## Computed density, maximum zone-centre phonon frequency without LO shift and effective electron mass of selected crystals of two elements

This brief collects calculated values of density, maximum zone-centre phonon frequency without LO shift and effective electron mass for 6 crystals of two elements. All calculations were done with PBEsol in VASP 6.6.1.

| crystal | density (g/cm³) | max. phonon at Γ, no LO shift (cm⁻¹) | electron mass (mₑ) |
|---|---|---|---|
| MgS2 (Pa-3) | 2.6 | 489.73 | 0.70 |
| ScN (P6_3/mmc) | 3.7 | 501.84 | 0.33 |
| BeF2 (P6_222) | 2.1 | 869.86 | 0.67 |
| K2O (antifluorite) | 2.4 | 206.13 | 0.39 |
| BeSe (wurtzite) | 4.3 | 562.73 | 0.39 |
| SnO2 (P4_2/mnm) | 6.8 | 733.31 | 0.18 |

At 6.8 g/cm³, the density of SnO2 is the highest in the set. At the other end is BeF2, with 2.1 g/cm³. On the whole, the effective electron mass and the density move in opposite directions: a larger effective electron mass mostly goes with a lower density. The trend does not hold for MgS2 and BeF2. Although MgS2 has a larger effective electron mass (0.70 mₑ versus 0.67 mₑ), its density is higher, at 2.6 g/cm³ compared with 2.1 g/cm³.